# Calculated mean nearest-neighbour distance, formation energy and density of crystals of three elements

The table below gives the mean nearest-neighbour distance, formation energy and density of 10 crystals of three elements, calculated with PET-MAD-S 1.6 in UPET 0.3.1.

```
crystal   structure  mean nearest-neighbour distance (Å)  formation energy (eV/atom)  density (g/cm³)
TaAl2Pt      Pmc2_1                                 2.73                      -0.483             11.3
Rb2SnAs2       Ibam                                 3.01                      -0.549              3.9
AlBN2          P3m1                                 1.64                      -1.112              3.3
AlInCu         Fmmm                                 2.64                       0.008              6.7
GaAlAs2          P1                                 2.45                      -0.517              4.5
LuCuS2         P3m1                                 2.39                      -1.587              6.5
SiGeC14        Imm2                                 1.59                       0.555              4.0
AlB2N3         P3m1                                 1.59                      -1.114              3.4
MoSiC          I4mm                                 2.15                       0.338              6.1
ZrRuP          Pnma                                 2.52                      -1.239              8.1
```

At 0.555 eV/atom, the formation energy of SiGeC14 is the highest in the table. That of LuCuS2, at -1.587 eV/atom, is the lowest. As far as this table shows, the formation energy gives no clear indication of the density.